## Crystals of space group Pmna compared by lattice parameter a, shear modulus and density

For 6 crystals of space group Pmna we tabulate the lattice parameter a, shear modulus and density. These are computed results, obtained with MACE-MPA-0 using MACE. The mean atomic mass in the table is not a calculated result. It follows directly from the chemical formula.

| crystal | a (Å) | shear modulus (GPa) | density (g/cm³) | mean atomic mass (u) |
|---|---|---|---|---|
| CdPdO2 | 5.608 | 30.4 | 7.161 | 62.71 |
| Al5CuO8 | 5.729 | 87.9 | 4.059 | 23.32 |
| SiGe | 3.943 | 46.2 | 3.848 | 50.36 |
| LiAl5O8 | 5.682 | 118.6 | 3.506 | 19.27 |
| In3Ru2Pb | 6.212 | 40.9 | 9.343 | 125.63 |
| TaPb2BiO6 | 5.979 | 41.0 | 9.498 | 90.03 |

As a general trend, a crystal with a higher mean atomic mass tends to have a lower shear modulus. The trend does not hold for In3Ru2Pb and CdPdO2. Although the mean atomic mass of In3Ru2Pb is higher (125.63 u against 62.71 u), its shear modulus of 40.9 GPa is higher than the 30.4 GPa of CdPdO2. The highest shear modulus in the table belongs to LiAl5O8, at 118.6 GPa, and the lowest to CdPdO2, at 30.4 GPa.